This table covers 16 crystals that contain selenium. For each, it gives the volume per atom, density and Poisson's ratio. We calculated them with LDA in CP2K.

```
crystal       structure  volume per atom (Å³)  density (g/cm³)  Poisson's ratio
Al2SeS            P-3m1                 22.36             3.06            0.255
Zn2SeS            P-4m2                 20.21             4.97            0.311
CdSe           wurtzite                 27.55             5.77            0.369
In2CuAsSe2        I-4m2                 24.96             5.83            0.330
Cd2TeSe           P-4m2                 30.45             5.88            0.360
Zn3HgSe2S2         P3m1                 21.68             5.93            0.333
ZnSnTeSe             Pm                 27.29             5.94            0.178
AsPTe2Se            R3m                 24.37             6.00            0.239
SnSb2Te2Se2         R3m                 28.22             6.52            0.245
Bi2Sb4Te3Se6       C2/m                 27.91             6.99            0.247
Cd4TeSe2S          Pmmm                 22.49             7.08            0.302
MoSe2          P6_3/mmc                 19.68             7.14            0.209
MoTeSe           P6_3mc                 22.05             7.59            0.208
Hg3PbSe4          P-43m                 30.22             7.73            0.456
NiSe          rock salt                 14.30             7.99            0.369
SnPb3Se4           Cmmm                 26.66             8.22            0.258
```

The Poisson's ratio is highest for Hg3PbSe4, at 0.456. It is lowest for ZnSnTeSe, at 0.178. The Poisson's ratio and the volume per atom show no clear relation in this table. The mean Poisson's ratio is 0.227 for the 3 crystals that contain tin. It is 0.307 for the remaining ones.

Not all of these crystals may be possible to make. The calculations do not settle this, and some exist only on paper.